# Maximum shift of a host atom, outward shift of the neighbours and density of states near the Fermi level for a set of point defects in crystals that contain tantalum

We report calculated maximum shift of a host atom, outward shift of the neighbours and density of states near the Fermi level for 13 point defects in crystals that contain tantalum. Calculations used PBE in VASP 6.6.1.

```
crystal    crystal structure                                                                defect  max. shift of a host atom (Å)  mean outward shift of neighbours (Å)  DOS within 0.4 eV of the Fermi level (states/eV per atom)
Ta2NbSi6                C222                                   Si-on-Ta antisite, cell of 36 atoms                            0.2                                 0.002                                                        0.3
TaNbAl6               P4/mmm                  Al vacancy (next to 8 Al and 4 Ta), cell of 31 atoms                            0.1                                −0.028                                                        0.3
Ta6GaPb                 Pm-3                                          Pb vacancy, cell of 31 atoms                            0.1                                −0.123                                                        1.2
TaHgO3      cubic perovskite                                           O vacancy, cell of 39 atoms                            0.5                                 0.124                                                        0.2
TaC                   I4/mmm  C vacancy, −1.6% biaxial strain in the (001) plane, cell of 31 atoms                            0.0                                 0.023                                                        0.3
TaRuN                 P4/nmm                                   Ta-on-Ru antisite, cell of 24 atoms                            0.1                                −0.135                                                        0.6
Ta5AuS                 F-43m                                           S vacancy, cell of 27 atoms                            0.1                                −0.094                                                        0.6
TaNbC                   P3m1                                   Ta-on-Nb antisite, cell of 27 atoms                            0.0                                −0.007                                                        0.4
Ta5Si3                I4/mcm                           Si vacancy (10-fold site), cell of 31 atoms                            0.1                                −0.016                                                        0.4
Ta3Al5                P4/mmm                            Ta vacancy (site 1 of 3), cell of 31 atoms                            0.1                                −0.021                                                        0.5
Ta3NbSiC3               Immm                   C vacancy (next to 2 Nb and 4 Ta), cell of 31 atoms                            0.1                                 0.039                                                        0.5
TaNbPdS6                   –                      S vacancy (site 5 of 6), sheet, cell of 26 atoms                            0.3                                 0.147                                                        0.3
Ta2Si                 I4/mcm                                          Si vacancy, cell of 23 atoms                            0.1                                −0.065                                                        0.7
```

The outward shift of the neighbours of the S vacancy in TaNbPdS6, 0.147 Å, is the maximum of the set. The minimum, −0.135 Å, belongs to the Ta-on-Ru antisite in TaRuN. The data show a general trend of outward shift of the neighbours falling with increasing density of states near the Fermi level. The C vacancy in Ta3NbSiC3 deviates from this trend: its density of states near the Fermi level (0.5 states/eV per atom) exceeds that of the Al vacancy in TaNbAl6 (0.3 states/eV per atom), yet its outward shift of the neighbours (0.039 Å) is larger than that of the Al vacancy in TaNbAl6 (−0.028 Å).